**Antimony vacancies in crystals that contain antimony and their calculated maximum gap near the Fermi level and maximum shift of a host atom**

Calculated values of the maximum gap near the Fermi level and maximum shift of a host atom are reported for 11 antimony vacancies in crystals that contain antimony. VASP was used throughout, with PBEsol as the method.

<table>
<tr><th>crystal</th><th>crystal structure</th><th>defect</th><th>max. gap near the Fermi level (eV)</th><th>max. shift of a host atom (Å)</th></tr>
<tr><td>Mg3Sb2</td><td>P-3m1</td><td>Sb vacancy, cell of 44 atoms</td><td>0.22</td><td>0.517</td></tr>
<tr><td>FeSbO3</td><td>R3c</td><td>Sb vacancy, cell of 29 atoms</td><td>0.25</td><td>0.586</td></tr>
<tr><td>Sb4Te3Se3</td><td>–</td><td>Sb vacancy (site 2 of 4), sheet, cell of 19 atoms</td><td>0.34</td><td>2.429</td></tr>
<tr><td>In4SbP3</td><td>P-43m</td><td>Sb vacancy, cell of 31 atoms</td><td>0.50</td><td>0.387</td></tr>
<tr><td>Al3SbAs2</td><td>I-4m2</td><td>Sb vacancy, cell of 29 atoms</td><td>0.60</td><td>0.572</td></tr>
<tr><td>BiSbTeSe2</td><td>–</td><td>Sb vacancy, sheet, cell of 19 atoms</td><td>0.63</td><td>0.301</td></tr>
<tr><td>Sb2Te2Se</td><td>–</td><td>Sb vacancy, sheet, cell of 34 atoms</td><td>0.65</td><td>0.174</td></tr>
<tr><td>CsSb2Se4</td><td>P-1</td><td>Sb vacancy (5-fold site), cell of 27 atoms</td><td>0.69</td><td>1.003</td></tr>
<tr><td>Li3Sb</td><td>Fm-3m</td><td>Sb vacancy, cell of 63 atoms</td><td>0.74</td><td>0.187</td></tr>
<tr><td>Li2TaSbO6</td><td>R3</td><td>Sb vacancy, cell of 39 atoms</td><td>1.98</td><td>0.667</td></tr>
<tr><td>NaSbO2</td><td>C2/c</td><td>Sb vacancy, cell of 31 atoms</td><td>2.01</td><td>1.186</td></tr>
</table>

No consistent trend linking the maximum shift of a host atom to the maximum gap near the Fermi level can be identified from the values listed.